**Calculated maximum atomic spin moment and density for crystals that contain nitrogen**

6 crystals that contain nitrogen. Columns: maximum atomic spin moment and density. Values calculated with PW91, run in SIESTA. Mean atomic mass: taken from the formula, not computed.

| crystal | structure | mean atomic mass (u) | max. spin moment of an atom (μB) | density (g/cm³) |
|---|---|---|---|---|
| TaCrN2 | Imm2 | 65.2 | 0.99 | 11.1 |
| Li2MnN2 | P-3m1 | 19.4 | 2.79 | 3.7 |
| VN | zinc blende | 32.5 | 1.03 | 4.9 |
| TiCrCN | Cm | 31.5 | 2.08 | 5.6 |
| TaCrN2 | P-6 | 65.2 | 1.66 | 10.4 |
| CrN | rock salt | 33.0 | 2.59 | 6.0 |

Of all entries, Li2MnN2 has the largest maximum atomic spin moment and TaCrN2 (Imm2) the smallest (2.79 μB and 0.99 μB). In most rows a larger maximum atomic spin moment goes with a lower mean atomic mass. Counterexample: maximum atomic spin moment of TaCrN2 (P-6) is larger than that of VN (1.66 μB, 1.03 μB), yet the mean atomic mass of TaCrN2 (P-6) is higher (65.2 u, 32.5 u).